**Computed minimum direct gap and effective electron mass for a set of crystals of four elements**

Here the minimum direct gap and effective electron mass of 12 crystals of four elements are shown. Each value was calculated in CP2K 2026.2, with PBEsol as the method. For the relaxation of the crystal structures, which was done before these calculations, PBE had been used.

| crystal | structure | minimum direct gap (eV) | electron mass (mₑ) |
|---|---|---|---|
| MgZn2HgTe4 | Cm | 0.4 | 0.041 |
| Al3Ga2BN6 | P3m1 | 2.8 | 0.284 |
| Si4GeSnN8 | Pm | 2.9 | 0.420 |
| BaSrHf2O6 | Pmm2 | 3.9 | 0.460 |
| Mg2HfSiO6 | R3 | 4.8 | 0.487 |
| ZnGeSn2O4 | Cm | 1.7 | 0.505 |
| HfSiGeO6 | P2 | 4.4 | 0.661 |
| BaMgC2O6 | R-3c | 4.5 | 1.120 |
| SrTiAl2O6 | R32 | 2.0 | 1.267 |
| LaScNb2O8 | C2 | 3.4 | 1.307 |
| KLuTi2O6 | Amm2 | 2.8 | 1.815 |
| RbLuTi2O6 | Amm2 | 2.9 | 2.767 |

No clear relation between minimum direct gap and effective electron mass can be seen in this table. When the mean effective electron mass is taken separately, 1.950 mₑ is obtained for the 3 crystals that contain titanium and 0.587 mₑ for the others.